For 12 films that contain aluminium, the table gives the band gap, electron affinity and ionisation energy. These values come from calculations with PBE, carried out in GPAW. For the structures themselves we relied on a previous relaxation with PBEsol.

| crystal | crystal structure | film | band gap (eV) | electron affinity (eV) | ionisation energy (eV) |
|---|---|---|---|---|---|
| Al3Ga2B5N10(11-20) | – | 7 Å, Ga at the surface | 2.0 | 3.096 | 5.1 |
| Al2GaN3(11-20) | P3m1 | 9.4 Å | 2.3 | 3.390 | 5.7 |
| GaAlN2(010) | Pmc2_1 | 16.3 Å | 2.4 | 3.398 | 5.8 |
| AlGaO3(100) | – | 12 Å, Al at the surface | 3.2 | 3.574 | 6.8 |
| AlIn2Sb3(11-20) | P3m1 | 9.1 Å | 0.8 | 3.692 | 4.5 |
| Al2GaAs2P(11-20) | P3m1 | 4.0 Å | 1.9 | 3.707 | 5.6 |
| AlCuTe2(110) | I-42d | 8.5 Å | 0.9 | 3.881 | 4.8 |
| AlP(10-10) | wurtzite | 6.7 Å | 1.8 | 3.951 | 5.8 |
| AlIn5As6(010) | Cm | 12.8 Å | 0.8 | 3.978 | 4.8 |
| AlGa3Sb4(010) | Cm | 10.8 Å | 0.5 | 4.059 | 4.6 |
| AlGa5P6(010) | Cm | 11.5 Å | 1.1 | 4.316 | 5.4 |
| AlInP2(11-20) | P3m1 | 6.0 Å | 1.2 | 4.328 | 5.5 |

The highest ionisation energy in the table belongs to AlGaO3(100), at 6.8 eV, and the lowest to AlIn2Sb3(11-20), at 4.5 eV. There is a tendency here: where the band gap is larger, the ionisation energy is mostly higher as well. Al3Ga2B5N10(11-20) does not fit this tendency: its band gap is larger than that of AlP(10-10) (2.0 eV against 1.8 eV), yet its ionisation energy is lower (5.1 eV against 5.8 eV). The mean ionisation energy is 4.9 eV for the 3 crystals that contain indium and 5.5 eV for all the others.